Minimum direct gaps for a set of crystals of space group I-42m

Calculated minimum direct gaps are tabulated for 12 crystals of space group I-42m. Calculations were done with PBE in SIESTA 5.4.2. A separate PBEsol relaxation preceded these calculations. The mean atomic mass column is fixed by composition and is not a result of the calculations.

| crystal | minimum direct gap (eV) | mean atomic mass (u) |
|---|---|---|
| SrCaTi2O6 | 2.2 | 31.94 |
| LaYSc2O6 | 3.3 | 41.37 |
| SrHfAl2O6 | 3.3 | 41.61 |
| KNa2SbS4 | 2.0 | 41.88 |
| ScZr2AgO6 | 2.2 | 43.13 |
| KLaZr2O6 | 3.7 | 45.64 |
| LaYGa2O6 | 3.7 | 46.33 |
| TiCdCu2S4 | 0.9 | 51.95 |
| HfAl2PbO6 | 3.4 | 53.56 |
| ScHf2AgO6 | 2.2 | 60.58 |
| LiHf2BiO6 | 2.3 | 66.89 |
| NaHf2BiO6 | 2.4 | 68.49 |

No clear relation between the mean atomic mass and the minimum direct gap is seen in this table. A mean minimum direct gap of 3.6 eV is found for the 3 crystals that contain lanthanum, against 2.3 eV for the rest.